Listed here are 14 sheets that contain niobium with their work function and mean nearest-neighbour distance, as calculated with rev-vdW-DF2 in VASP.

| crystal | form | work function (eV) | mean nearest-neighbour distance (Å) |
|---|---|---|---|
| HfNbTe2Se2 | single layer | 4.894 | 2.6985 |
| NbMoSe4 | 2 layers | 5.751 | 2.5584 |
| NbWTe4 | 2 layers | 5.189 | 2.7450 |
| NbWS4 | single layer | 6.059 | 2.4270 |
| NbBiCl | 3 layers | 4.067 | 2.7080 |
| NbW3S8 | single layer | 5.975 | 2.4211 |
| NbCrTe4 | single layer | 4.829 | 2.7192 |
| Nb2PdS6 | 2 layers | 5.765 | 2.4084 |
| ZrNbTe2S2 | 2 layers | 4.975 | 2.6100 |
| NbWSe4 | single layer | 5.563 | 2.5570 |
| NbS2 | parallel, S over S | 6.289 | 2.4757 |
| NbSnS4 | single layer | 5.870 | 2.5022 |
| NbSbSe4 | 2 layers | 5.476 | 2.6008 |
| NbSe2 | single layer | 5.737 | 2.6079 |

Where one crystal has a larger mean nearest-neighbour distance than another, its work function is usually smaller. The tendency does not hold for NbS2 and Nb2PdS6: with 2.4757 Å the mean nearest-neighbour distance of NbS2 is larger than the 2.4084 Å of Nb2PdS6, while the work function of NbS2, 6.289 eV, is larger than that of Nb2PdS6, 5.765 eV. The work function ranges from 4.067 eV for NbBiCl to 6.289 eV for NbS2.